**Results for films with (110) faces: ionisation energy, minimum direct gap and electron affinity**

Each of the 8 films with (110) faces in the table was calculated with revPBE in GPAW, and the rows give the resulting ionisation energy, minimum direct gap and electron affinity. Structural relaxation was not part of these runs. It had been done before, with PBE.

\begin{tabular}{lrrrrr}
\hline
crystal & crystal structure & film & ionisation energy (eV) & minimum direct gap (eV) & electron affinity (eV) \\
\hline
GaP(110) & zinc blende & 7.8 Å & 5.34 & 1.94 & 3.967 \\
CdTe(110) & zinc blende & 7.0 Å & 5.18 & 1.62 & 3.562 \\
CdSe(110) & zinc blende & 11.0 Å & 5.60 & 1.28 & 4.319 \\
PbTe(110) & rock salt & 9.3 Å & 4.70 & 1.06 & 3.703 \\
CuBr(110) & zinc blende & 10.1 Å & 4.36 & 0.98 & 3.374 \\
GaSb(110) & zinc blende & 13.2 Å & 4.27 & 0.65 & 3.757 \\
AlCuTe2(110) & I-42d & 6.5 Å & 4.87 & 0.51 & 4.468 \\
SiGeSn2(110) & C2/m & 18.3 Å, H-capped & 4.34 & 0.40 & 3.955 \\
\hline
\end{tabular}

No crystal here exceeds GaP(110) in minimum direct gap, which reaches 1.94 eV, and none falls below SiGeSn2(110), which comes to 0.40 eV. The ionisation energy and the minimum direct gap move mostly in the same direction: a higher ionisation energy usually goes with a larger minimum direct gap. The ionisation energy of AlCuTe2(110) is higher than that of CuBr(110), 4.87 eV compared with 4.36 eV, and still its minimum direct gap is smaller: 0.51 eV for AlCuTe2(110), 0.98 eV for CuBr(110).